Elastic constant C11 and band gap across crystals that contain chlorine

Below, 10 crystals that contain chlorine are compared by their elastic constant C11 and band gap. Every entry is a calculated result, obtained with LDA in GPAW.

| crystal | structure | C11 (GPa) | band gap (eV) |
|---|---|---|---|
| TaClF3 | cubic perovskite | 450.06 | 0.0 |
| CaClF | P4/nmm | 123.13 | 5.3 |
| PbClF | P4/nmm | 97.15 | 3.2 |
| CuCl | zinc blende | 83.95 | 0.6 |
| CaTlCl3 | cubic perovskite | 81.46 | 3.7 |
| CsPbCl3 | cubic perovskite | 71.35 | 1.4 |
| Li6MgCl8 | Fm-3m | 66.81 | 6.1 |
| CsPbBr2Cl | P4/mmm | 64.17 | 1.1 |
| AgCl | zinc blende | 49.69 | 0.8 |
| Tl2TeCl6 | Fm-3m | 40.70 | 2.1 |

The elastic constant C11 ranges from 40.70 GPa for Tl2TeCl6 to 450.06 GPa for TaClF3. Knowing the band gap of a crystal in this table says little about its elastic constant C11. The mean elastic constant C11 is 223.45 GPa for the 3 crystals that contain fluorine. It is 65.45 GPa for all other crystals in the table.